Below, the table shows the shear modulus, Poisson's ratio and density of 11 crystals of space group P-43m that contain arsenic, as we calculate them with PBEsol in Quantum ESPRESSO 7.5. Whether all of these crystals can be made is a question these calculations do not answer, and some of them exist only on paper.

\begin{tabular}{lrrr}
\hline
crystal & shear modulus (GPa) & Poisson's ratio & density (g/cm³) \\
\hline
GaAl3As4 & 40.3 & 0.264 & 4.09 \\
Al3InAs4 & 35.5 & 0.277 & 4.27 \\
Ga4As3P & 45.3 & 0.243 & 5.04 \\
B4As3N & 148.2 & 0.161 & 5.12 \\
AlIn3As4 & 29.2 & 0.291 & 5.21 \\
B4SbAs3 & 113.5 & 0.161 & 5.52 \\
In3BAs4 & 32.6 & 0.293 & 5.70 \\
B4Sb3As & 93.9 & 0.173 & 5.99 \\
Mg4Ag4Sb3As & 17.4 & 0.384 & 6.12 \\
Nb4Fe4SbAs3 & 98.1 & 0.289 & 8.42 \\
Nb4Fe4Sb3As & 90.3 & 0.293 & 8.67 \\
\hline
\end{tabular}

Crystals with a higher Poisson's ratio tend to have a lower shear modulus. Compared with Ga4As3P, Nb4Fe4SbAs3 goes against the trend. It has a higher Poisson's ratio, 0.289 instead of 0.243, and still its shear modulus of 98.1 GPa is higher than the 45.3 GPa of Ga4As3P. We find a further exception in Nb4Fe4Sb3As and Al3InAs4. Although Nb4Fe4Sb3As has the higher Poisson's ratio (0.293 for Nb4Fe4Sb3As, 0.277 for Al3InAs4), its shear modulus of 90.3 GPa is higher than the 35.5 GPa of Al3InAs4. Averaged over the 3 crystals that contain indium, the shear modulus is 32.4 GPa. For the remaining crystals, the mean is 80.9 GPa. The Poisson's ratio is almost the same for AlIn3As4 (0.291) and Nb4Fe4SbAs3 (0.289). Their shear moduli, 29.2 GPa and 98.1 GPa, are clearly different.